For 13 films that contain zirconium, the ionisation energy, minimum direct gap and electron affinity were calculated at the PBE level using Quantum ESPRESSO. The results are collected in the following table.

```
crystal         crystal structure                    film  ionisation energy (eV)  minimum direct gap (eV)  electron affinity (eV)
ZrSO(100)                  P4/nmm                  19.9 Å                    5.86                      1.1                     4.8
Zr2SO3(010)                     –  10 Å, S at the surface                    6.95                      2.3                     4.7
Zr3Ti2O10(100)                  –  9 Å, Ti at the surface                    6.00                      1.7                     4.3
Zr2SiSnO8(100)              I-4m2                   3.4 Å                    6.63                      2.6                     4.3
Zr2WO6(010)                     –   8 Å, W at the surface                    5.53                      1.5                     4.0
ZrSiO4(110)              I4_1/amd                   4.7 Å                    7.78                      4.0                     3.9
CaZrSb2(11-20)               R-3m                   4.2 Å                    4.57                      1.0                     3.7
CaZrBi2(11-20)               R-3m                   4.3 Å                    4.32                      0.8                     3.7
ZrHf3O8(010)                 Immm                   6.9 Å                    7.39                      4.1                     3.3
Li2ZrO3(010)                 C2/c                   4.5 Å                    4.76                      1.8                     2.9
CaZrPN(11-20)                 R3m                   3.5 Å                    4.43                      1.8                     2.7
ZrHfO4(010)                  Pmmn                   3.6 Å                    6.21                      3.8                     2.5
SrZrO3(001)                  Pnma                  11.7 Å                    5.73                      3.8                     2.0
```

The largest minimum direct gap in the table belongs to ZrHf3O8(010), with 4.1 eV. The smallest belongs to CaZrBi2(11-20), with 0.8 eV. The minimum direct gap and the ionisation energy tend to rise together: where the minimum direct gap is larger, the ionisation energy is usually higher too. Compare CaZrPN(11-20) and ZrSO(100): the minimum direct gap is 1.8 eV for CaZrPN(11-20) and 1.1 eV for ZrSO(100), so CaZrPN(11-20) has the larger minimum direct gap. Its ionisation energy, however, is lower: 4.43 eV against 5.86 eV. A further exception is SrZrO3(001). Its minimum direct gap is larger than that of Zr2SO3(010) (3.8 eV against 2.3 eV), yet its ionisation energy is lower (5.73 eV against 6.95 eV).